## Results for crystals that contain silicon: onset of strong absorption and refractive index at 193 nm

This table contains 6 crystals that contain silicon together with their onset of strong absorption and refractive index at 193 nm. None of the values were taken from elsewhere, since I calculated all of them with r2SCAN (shifted to the r2SCAN0 gap) in VASP.

```
crystal             onset of absorption above 10 per μm (eV)  refractive index at 193 nm
MgSiAs2 (I-42d)                                        3.695                       2.497
CaAu2SiS4 (I222)                                       4.107                       2.559
Ca2AgAu3Si2S8 (P2)                                     4.233                       2.648
Ca2Ag3AuSi2S8 (P2)                                     4.352                       2.800
CaAgAuSiS4 (C2)                                        4.389                       2.754
CaAg2SiS4 (I222)                                       4.391                       2.776
```

I found the highest refractive index at 193 nm for Ca2Ag3AuSi2S8, at 2.800, while the lowest belongs to MgSiAs2, at 2.497. There is a rough trend in the table. The crystals with a higher onset of strong absorption usually also have a higher refractive index at 193 nm. An example that breaks the pattern is CaAgAuSiS4 compared with Ca2Ag3AuSi2S8. Its onset of strong absorption (4.389 eV) is higher than that of Ca2Ag3AuSi2S8 (4.352 eV), and still its refractive index at 193 nm (2.754) is lower than the 2.800 of Ca2Ag3AuSi2S8.